Table of layer spacing and mean nearest-neighbour distance for sheets that contain scandium

Listed below are 12 sheets that contain scandium with their layer spacing and mean nearest-neighbour distance, as calculated with PET-MAD-S 1.6+D3(BJ) in UPET 0.3.1.

```
crystal                                    form  layer spacing (Å)  mean nearest-neighbour distance (Å)
ScBi2SbTe6                             2 layers              10.39                                 2.97
ScSbTe3        turned 180°, Te over a deeper Te              10.36                                 2.93
LaScTe3                                3 layers              10.35                                 2.89
ScSb3Te4Se2                            2 layers              10.12                                 2.81
ScBiSb2Te3Se3                          2 layers              10.05                                 2.81
ScSbTe2Se                              2 layers              10.05                                 2.84
Sc2Te2Se                   parallel, Te over Te               9.91                                 2.78
ScSbTeSe2                  parallel, Te over Sb               9.88                                 2.81
ScInSe3                                3 layers               9.70                                 2.59
ScAgP2S6                               2 layers               6.45                                 2.16
ScAuSeS                                3 layers               6.30                                 2.48
ScCl3                                  3 layers               5.88                                 2.49
```

- No crystal in the table exceeded ScBi2SbTe6 in mean nearest-neighbour distance, which came to 2.97 Å, and none fell below ScAgP2S6, at 2.16 Å.
- A larger layer spacing mostly went together with a larger mean nearest-neighbour distance.
- Compared with ScCl3, ScAgP2S6 had a larger layer spacing, 6.45 Å against 5.88 Å, but a smaller mean nearest-neighbour distance, 2.16 Å against 2.49 Å, contrary to the tendency.